Listed here are 9 crystals of three elements together with their minimum direct gap and effective electron mass, each obtained from an optB88-vdW calculation in VASP. All structures used here had first been relaxed with PBEsol.

```
crystal,minimum direct gap (eV),electron mass (mₑ)
TaCuS3 (Pnma),0.40,0.850
TaCu3S4 (P-43m),2.37,1.245
ScInN2 (C2/m),1.50,0.468
Al5As3P2 (R3m),2.13,0.338
SiGe3O8 (C2),3.77,0.498
LiAgS2 (Pnnm),0.84,0.488
ScAgO2 (P6_3/mmc),2.80,0.603
CdPbSe2 (P3m1),1.51,0.340
Hf2TiO6 (P-3m1),1.97,1.990
```

The minimum direct gap does not follow the effective electron mass in any clear way here. At 1.990 mₑ, the effective electron mass of Hf2TiO6 is the largest listed here. The smallest value, 0.338 mₑ, is that of Al5As3P2.